Here are the calculated mean nearest-neighbour distance, band gap and formation energy of 8 crystals of three elements. Method: r2SCAN+rVV10, run in VASP.

```
crystal           structure  mean nearest-neighbour distance (Å)  band gap (eV)  formation energy (eV/atom)
ThPdSn         half-Heusler                                 2.93           0.44                     -0.9633
TaMo3Te8               Imm2                                 2.73           0.00                     -0.3192
PtMoTe4                C2/m                                 2.71           0.00                     -0.1706
Mo4Te5Se3                Cm                                 2.62           0.69                     -0.4472
InSiTe3               P-31m                                 2.57           0.64                     -0.2931
AgAuS2                 C2/m                                 2.39           0.00                     -0.1617
NaCdF3     cubic perovskite                                 2.36           3.15                     -2.4865
ZnGeN2                P-6m2                                 1.87           0.00                      0.5883
```

The highest formation energy is found for ZnGeN2 (0.5883 eV/atom), the lowest formation energy for NaCdF3 (-2.4865 eV/atom). Crystals with a larger band gap mostly have a lower formation energy. Mo4Te5Se3 is an exception. Its band gap is larger than that of ThPdSn (0.69 eV against 0.44 eV), but its formation energy is higher (-0.4472 eV/atom against -0.9633 eV/atom).